Listed here are formation energy, volume per atom, density and minimum direct gap for 12 crystals that contain gallium. The values were obtained from calculations with rev-vdW-DF2 in Quantum ESPRESSO. Calculations of this kind leave open whether all of these crystals can be made, and some of them exist only on paper.

```
crystal,formation energy (eV/atom),volume per atom (Å³),density (g/cm³),minimum direct gap (eV)
GaB5P3N3 (P-6m2),0.140,13.3,2.7,0.64
GaB3As2N2 (Pmm2),0.137,14.0,4.2,1.03
GaP (P-6m2),0.044,23.3,3.6,0.74
Ga3SbTe4Se2 (Pm),-0.220,28.2,5.9,0.45
Ga2TeSe (P3m1),-0.416,27.8,5.2,0.21
Ga4TeSe3 (P3m1),-0.480,26.3,5.1,0.35
Ga3In5Se8 (P3m1),-0.495,28.0,5.3,0.15
GaInSeS (P6_3mc),-0.575,25.8,4.8,0.65
Ga2In2SeS3 (Cm),-0.613,25.1,4.5,0.73
Ga3In5S8 (P3m1),-0.624,24.7,4.4,0.65
Ga2SeS (P-6m2),-0.634,23.3,4.5,0.91
GaS (R3m),-0.731,21.7,3.9,1.41
```

Crystals with a larger volume per atom mostly have a smaller minimum direct gap. An exception is seen for GaP and GaB5P3N3: GaP has the larger volume per atom of the two (23.3 Å³ against 13.3 Å³), yet its minimum direct gap is larger (0.74 eV against 0.64 eV). Averaged over the 3 crystals that contain tellurium, the minimum direct gap is 0.34 eV. The remaining crystals average 0.77 eV.